Minimum direct gaps across crystals of space group I-4m2

The table below lists the minimum direct gaps of 14 crystals of space group I-4m2, calculated with SCAN in VASP. All calculations start from structures that had already been relaxed with PBEsol. Unlike the other columns, the mean atomic mass is not computed but simply read off from the formula.

```
crystal     minimum direct gap (eV)  mean atomic mass (u)
AlIn2Sb2As                    0.265                    96
Si3Ge5Sn2                     0.297                    68
Mg2Cd3O5                      0.778                    47
Cd5SeS4                       1.337                    77
Al5In2As7                     1.488                    64
Zn5TeSe2S2                    1.618                    68
Ga3AsP2                       1.645                    58
Mg2Zn3O5                      1.839                    32
HfSi2GeO8                     2.156                    36
Zn5SeS4                       2.457                    53
LaNbSi2O8                     2.851                    35
HfSi2SnO8                     3.580                    40
LaTaSiGeO8                    3.591                    46
Mg7Se2S5                      3.608                    35
```

- Looking at the minimum direct gap, AlIn2Sb2As is at the low end of the table with 0.265 eV and Mg7Se2S5 at the high end with 3.608 eV.
- A larger minimum direct gap tends to come with a lower mean atomic mass in this table.
- It does not hold for LaTaSiGeO8 and Mg2Zn3O5. Here the crystal with the larger minimum direct gap, LaTaSiGeO8 (3.591 eV against 1.839 eV), is also the one whose mean atomic mass is higher (46 u against 32 u).
- Likewise, Zn5TeSe2S2 does not follow the pattern relative to Mg2Cd3O5. Its minimum direct gap is larger (1.618 eV, compared with 0.778 eV for Mg2Cd3O5), and yet its mean atomic mass of 68 u is higher than the value of 47 u for Mg2Cd3O5.
- On average, the minimum direct gap comes to 1.133 eV for the 3 crystals that contain arsenic and to 2.192 eV for the remaining ones.